The values in the following table are lattice parameter a, lattice parameter b, density and band gap for 6 crystals of space group Pm that contain arsenic, all computed with PBE+D3(BJ) in the unnamed code. The band gaps here are from PBE+D3(BJ), which usually places them below the measured values.

| crystal | a (Å) | b (Å) | density (g/cm³) | band gap (eV) |
|---|---|---|---|---|
| SbAs3Te3Se3 | 6.941 | 3.98 | 6.208 | 0.0 |
| SbAs7 | 6.676 | 3.85 | 6.099 | 0.0 |
| Al3B5As8 | 6.200 | 3.30 | 4.708 | 0.0 |
| As4Se2S2Br3Cl | 8.041 | 3.71 | 4.583 | 1.2 |
| As2SeSBrCl | 8.015 | 3.70 | 4.396 | 1.2 |
| As4Se2S2BrCl3 | 7.878 | 3.68 | 4.212 | 1.2 |

In most pairs of crystals, the one with the larger lattice parameter b also has the higher density. As2SeSBrCl and Al3B5As8 go against this tendency. As2SeSBrCl has the larger lattice parameter b (3.70 Å against 3.30 Å), yet its density is lower (4.396 g/cm³ against 4.708 g/cm³). The largest lattice parameter b in the table belongs to SbAs3Te3Se3 (3.98 Å), the smallest to Al3B5As8 (3.30 Å).